Results for point defects in crystals that contain sulfur: gap between filled and empty levels and maximum shift of a host atom

The values below are gap between filled and empty levels and maximum shift of a host atom of 18 point defects in crystals that contain sulfur, computed with PBE+D3(BJ) as implemented in VASP 6.6.1.

```
crystal     crystal structure                                                                        defect  gap between filled and empty levels (eV)  max. shift of a host atom (Å)
Mo4TeSe3S4               P3m1                                    Se vacancy (site 1 of 3), cell of 35 atoms                                       0.0                          0.043
PtSn3S8                  C2/m                             Pt-on-Sn antisite (site 1 of 2), cell of 24 atoms                                       1.0                          0.190
ZrS2                CdI2 type  S-on-Zr antisite, −4.5% biaxial strain in the (0001) plane, cell of 27 atoms                                       0.5                          0.117
WMoSe3S                  P3m1                                            Se-on-W antisite, cell of 24 atoms                                       0.0                          0.155
Ga2In2Se3S                R3m                             Ga-on-In antisite (site 1 of 2), cell of 32 atoms                                       0.4                          0.171
W3MoTe4S4                P3m1                                     W vacancy (site 2 of 3), cell of 35 atoms                                       0.0                          0.187
ZrHfSe3S                 P3m1                                            Se-on-S antisite, cell of 24 atoms                                       0.2                          0.034
TiSnSe2S2                P3m1                                           Se-on-Sn antisite, cell of 24 atoms                                       0.0                          0.046
W4Se7S                   P3m1                                             Cu interstitial, cell of 37 atoms                                       0.0                          0.275
MoS2                 P6_3/mmc   S interstitial, +0.75% biaxial strain in the (0001) plane, cell of 25 atoms                                       0.4                          0.971
Mo2Se3S                  P3m1                                   Mo vacancy (next to 6 Se), cell of 23 atoms                                       0.0                          0.090
Sb2TeSeS                  R3m                                             Te interstitial, cell of 36 atoms                                       0.2                          1.709
Sn4Se3S5                   Pm                                    Se vacancy (site 2 of 3), cell of 23 atoms                                       0.1                          0.641
WMoTeS3                  P3m1                                            Mo-on-W antisite, cell of 24 atoms                                       0.3                          0.011
In4Se3S                  P3m1                                             Li interstitial, cell of 33 atoms                                       0.0                          0.221
In4Te2SeS                P3m1                                            S-on-Se antisite, cell of 32 atoms                                       0.2                          0.044
ZrSnSeS3                 P3m1                                     S vacancy (site 3 of 3), cell of 23 atoms                                       0.5                          0.698
GaIn5Se5S                P3m1                                             Se interstitial, cell of 37 atoms                                       0.3                          1.013
```

Across the table, knowing the gap between filled and empty levels of a crystal says little about its maximum shift of a host atom. Of all entries, the Te interstitial in Sb2TeSeS has the largest maximum shift of a host atom, 1.709 Å, and the Mo-on-W antisite in WMoTeS3 the smallest, 0.011 Å.